# Table of formation energy and density of states near the Fermi level for crystals of space group R-3m

The following table holds calculated values. It gives the formation energy and density of states near the Fermi level for 11 crystals of space group R-3m. The calculations used LDA in Quantum ESPRESSO 7.5. The mean atomic mass is fixed by the composition. It was not calculated.

```
crystal,formation energy (eV/atom),mean atomic mass (u),DOS within 0.2 eV of the Fermi level (states/eV per atom)
Ga2Fe4Co,-0.163,60,0.83
Ni2Cu5,-0.003,62,0.53
Sc5P2N3,-1.892,33,0.26
Zr5CN4,-1.956,52,0.30
Al2Fe4Co,-0.289,48,0.80
Zr2Hf3N5,-2.198,79,0.32
HfTiC2,-0.936,63,0.15
Ti3V2CN4,-1.706,31,0.48
Al5Ni2,-0.270,36,0.38
Mo2N,-0.541,69,0.56
In2Fe4Co,0.130,73,0.68
```

In most cases, the crystal with the higher density of states near the Fermi level also has the higher formation energy. Al2Fe4Co and Ni2Cu5 go against this tendency. The density of states near the Fermi level of Al2Fe4Co is higher, at 0.80 states/eV per atom against 0.53 states/eV per atom. Yet its formation energy is lower, at −0.289 eV/atom against −0.003 eV/atom.

Another counterexample involves Zr2Hf3N5 and HfTiC2. Of the two, Zr2Hf3N5 has the higher density of states near the Fermi level: 0.32 states/eV per atom, while HfTiC2 has 0.15 states/eV per atom. Still, Zr2Hf3N5 has a formation energy of −2.198 eV/atom, which is lower than the −0.936 eV/atom of HfTiC2. Consider the 3 crystals that contain iron. Their density of states near the Fermi level has a mean of 0.77 states/eV per atom. The other crystals have a mean density of states near the Fermi level of 0.37 states/eV per atom. In the series Al2Fe4Co 0.80 states/eV per atom, Ga2Fe4Co 0.83 states/eV per atom, In2Fe4Co 0.68 states/eV per atom, one element is replaced by the next one down its group. The density of states near the Fermi level shows no steady trend along the series.